## Volume per atom, density and band gap for a set of crystals that contain aluminium

The table below lists the volume per atom, density and band gap of 10 crystals that contain aluminium, calculated with LDA in CP2K 2026.2.

```
crystal             volume per atom (Å³)  density (g/cm³)  band gap (eV)
AlInO3 (P6_3/mmc)                  10.70              5.9          2.353
Al2In2AsN3 (Cm)                    14.95              5.6          0.000
Al3Ga3Sb2N4 (P3m1)                 14.94              5.5          0.000
AlGaInSb3 (Imm2)                   29.88              5.3          0.287
AlGaIn2SbAs3 (Pm)                  26.29              5.3          0.000
Ga3AlAs4 (P-4m2)                   22.24              5.0          0.771
Ti3AlC2 (P6_3/mmc)                 12.09              4.5          0.000
AlGa2AsP2 (I-4m2)                  20.61              4.1          1.350
Al5GaAs6 (Pmm2)                    22.31              4.1          1.472
Al4AsN3 (P3m1)                     12.91              3.6          0.000
```

The band gap and the volume per atom do not appear to be related in any clear way here. The 3 crystals that contain nitrogen have a mean band gap of 0.000 eV, the remaining ones a mean of 0.890 eV.

Band gaps calculated with LDA are usually smaller than measured ones.